The table lists the volume per atom and band gap of 15 crystals that contain tellurium, calculated with optB86b-vdW in VASP.

```
crystal	structure	volume per atom (Å³)	band gap (eV)
Mn3CdTe4	P-3m1	24.32	0.000
ZnTe	P6_422	26.01	0.349
WMo3Te8	P-6m2	25.34	0.729
MoTeSe	R3m	22.74	0.688
ZrTe	Pnma	24.34	0.000
ZrTe	NiAs type	23.73	0.000
TaTe4	P4/mcc	29.46	0.000
Bi4Te3S3	R3m	29.96	0.319
Sc4Te3Se3	C2	25.81	0.704
ReWTe2S2	P3m1	21.29	0.000
Cd4TeSeS2	P4mm	23.83	0.000
TiTeS	P-6m2	22.43	0.000
MoTe2	P6_3/mmc	25.32	0.715
Y2Te2S	P-6m2	33.42	0.711
W2TeSe3	P3m1	21.75	0.843
```

Among these crystals, the volume per atom is largest for Y2Te2S and smallest for ReWTe2S2, at 33.42 Å³ and 21.29 Å³ respectively. Knowing the volume per atom of a crystal in this table says little about its band gap. A mean volume per atom of 22.79 Å³ is found for the 3 crystals that contain tungsten, against 25.95 Å³ for all other entries.